Here are the calculated lattice parameter a, density of states near the Fermi level and density for 8 crystals of space group P-4m2 that contain ruthenium, obtained with PBEsol in GPAW.

| crystal | a (Å) | DOS within 0.2 eV of the Fermi level (states/eV per atom) | density (g/cm³) |
|---|---|---|---|
| TaNbCo3Ru3 | 3.745 | 1.104 | 12.0 |
| TiTaCo3Ru3 | 3.707 | 1.206 | 11.5 |
| Co2Ni3Ru3 | 3.569 | 1.487 | 10.7 |
| Nb2Co3Ru3 | 3.742 | 1.085 | 10.6 |
| NbCo3Cu3Ru | 3.616 | 0.961 | 9.7 |
| ScZrNi3Ru3 | 3.838 | 1.022 | 9.4 |
| Al2RuMo5 | 4.891 | 0.592 | 9.0 |
| Al2Ni2CuRu | 4.120 | 0.837 | 6.3 |

Crystals with a higher density of states near the Fermi level mostly have a smaller lattice parameter a, though not without exceptions. Compare TaNbCo3Ru3 with NbCo3Cu3Ru: density of states near the Fermi level 1.104 states/eV per atom against 0.961 states/eV per atom, lattice parameter a 3.745 Å against 3.616 Å. The density of states near the Fermi level of TaNbCo3Ru3 is higher, and still its lattice parameter a is larger. The lattice parameter a ranges from 3.569 Å for Co2Ni3Ru3 to 4.891 Å for Al2RuMo5.